Here 10 crystals of space group P-3m1 that contain nitrogen are set out with their lattice parameter a, c-axis Drude plasma energy and basal-plane product of resistivity and mean free path. None of these figures is measured: each was computed with PBEsol in the unnamed plane-wave code.

```
crystal   a (Å)  c-axis Drude plasma energy (eV)  basal-plane product of resistivity and mean free path (×10⁻¹⁶ Ω m²)
ZrSi2N3   2.859                              1.2                                                                 7.12
TaNbN2    2.900                              4.1                                                                15.02
HfTaN2    2.980                              4.1                                                                 7.94
HfV2N3    3.014                              5.4                                                                 6.86
Ti3C2N    3.014                              4.4                                                                10.93
TaMo2C2N  3.052                              4.3                                                                 6.23
Ti2TaC2N  3.058                              6.1                                                                 8.19
Hf2TaC2N  3.199                              4.8                                                                10.11
Zr2CN     3.209                              5.6                                                                21.66
Zr2NbCN2  3.211                              5.9                                                                 9.86
```

The lattice parameter a and the c-axis Drude plasma energy broadly rise together: the crystals with a larger lattice parameter a are, for the most part, those with a higher c-axis Drude plasma energy. Compare Zr2CN with Ti2TaC2N. The lattice parameter a of Zr2CN is larger (3.209 Å against 3.058 Å), while its c-axis Drude plasma energy is lower (5.6 eV against 6.1 eV). Taking the 6 crystals that contain carbon on their own, we find a mean lattice parameter a of 3.124 Å. For the remainder the mean is 2.938 Å.